## Minimum optical phonon frequency and lattice parameter a across crystals of space group P-3m1 that contain arsenic, computed values

The values in the table are computed ones: the minimum optical phonon frequency and lattice parameter a of 7 crystals of space group P-3m1 that contain arsenic, from SevenNet-l3i5 runs in SevenNet. We list the mean atomic mass as well, but it is fixed by the formula and not computed in these runs.

| crystal | min. optical phonon at Γ (cm⁻¹) | a (Å) | mean atomic mass (u) |
|---|---|---|---|
| SrCa2As2 | 88.04 | 4.861 | 63.52 |
| SrCd2As2 | 58.01 | 4.531 | 92.46 |
| CaMg2As2 | 100.05 | 4.385 | 47.71 |
| CoAuAs2 | 30.26 | 3.867 | 101.44 |
| CoAgAs2 | 67.38 | 3.855 | 79.16 |
| MnCrAs2 | 118.03 | 3.687 | 64.19 |
| Cr3NiAs4 | 82.88 | 3.604 | 64.30 |

There is a tendency in the table: a higher mean atomic mass mostly comes with a lower minimum optical phonon frequency. An example that breaks the trend is MnCrAs2, which has a higher mean atomic mass than SrCa2As2 (64.19 u and 63.52 u) but a minimum optical phonon frequency that is higher (118.03 cm⁻¹ and 88.04 cm⁻¹). In the minimum optical phonon frequency column the two ends are MnCrAs2 and CoAuAs2: MnCrAs2 has the highest minimum optical phonon frequency with 118.03 cm⁻¹, and CoAuAs2 the lowest minimum optical phonon frequency with 30.26 cm⁻¹.